### Volume per atom and density of crystals of space group P4/mmm that contain tellurium

The table below lists the volume per atom and density of 12 crystals of space group P4/mmm that contain tellurium, which I calculated with PBE in VASP. The column with the mean atomic mass comes from the formula alone.

| crystal | volume per atom (Å³) | density (g/cm³) | mean atomic mass (u) |
|---|---|---|---|
| CdTe | 26.8 | 7.438 | 120 |
| In2SnTe2 | 34.0 | 5.899 | 121 |
| Sn2TeS3 | 21.9 | 5.826 | 77 |
| InTe4 | 36.5 | 5.693 | 125 |
| GaGeTe | 26.7 | 5.601 | 90 |
| Sn4Te | 38.2 | 5.242 | 120 |
| MgTe2 | 30.7 | 5.043 | 93 |
| In2Te2S | 34.6 | 4.968 | 103 |
| Be3Te2S | 19.5 | 4.463 | 52 |
| BeTe | 31.8 | 3.570 | 68 |
| Ca2Te2H5 | 19.1 | 3.292 | 38 |
| Na6P2Te | 29.2 | 2.071 | 36 |

Volume per atom and mean atomic mass broadly move together. Most crystals with a larger volume per atom also have a higher mean atomic mass. Not every crystal fits. Compared with CdTe, BeTe has a larger volume per atom (31.8 Å³ versus 26.8 Å³) but a lower mean atomic mass (68 u versus 120 u). Crystals that contain indium (3 of them) average 35.0 Å³ in volume per atom, while the remaining ones average 27.1 Å³.